Calculated mean nearest-neighbour distance, elastic constant C12, shear modulus and formation energy of crystals of space group P3m1

The table gives mean nearest-neighbour distance, elastic constant C12, shear modulus and formation energy for 12 crystals of space group P3m1, calculated with MACE-MPA-0 in MACE 0.3.16.

| crystal | mean nearest-neighbour distance (Å) | C12 (GPa) | shear modulus (GPa) | formation energy (eV/atom) |
|---|---|---|---|---|
| MgZn3TeS3 | 2.41 | 42.0 | 21.6 | −0.8408 |
| MgCd3Se2S2 | 2.59 | 39.2 | 15.1 | −0.7932 |
| Al2PN | 2.03 | 84.1 | 54.4 | −0.7997 |
| Sc2Al3InN6 | 1.98 | 117.6 | 26.1 | −1.1966 |
| HfTa3P2C2 | 2.36 | 141.7 | 96.6 | −0.5933 |
| AlCuPt | 2.55 | 111.9 | 48.4 | −0.3619 |
| ScCuTe2 | 2.67 | 43.4 | 22.2 | −0.7867 |
| MgHg3S2O2 | 2.33 | 35.9 | 13.8 | −0.6021 |
| SiGe2Pb3 | 2.72 | 29.2 | 13.7 | 0.3185 |
| NiAuSnBi | 2.69 | 69.6 | 28.3 | −0.1398 |
| SrMgCuAs2 | 2.70 | 32.1 | 25.7 | −0.6595 |
| Cu2SeS | 2.30 | 57.0 | 16.9 | −0.1568 |

The elastic constant C12 and the shear modulus broadly rise together in this table. Cu2SeS and SrMgCuAs2 are an exception. The elastic constant C12 of Cu2SeS, 57.0 GPa, exceeds that of SrMgCuAs2, 32.1 GPa, yet the shear modulus of Cu2SeS is lower: 16.9 GPa against 25.7 GPa. The 3 crystals that contain aluminium have a mean elastic constant C12 of 104.5 GPa. The others average 54.5 GPa. Of the crystals listed, HfTa3P2C2 has the highest elastic constant C12 (141.7 GPa). The lowest belongs to SiGe2Pb3 (29.2 GPa).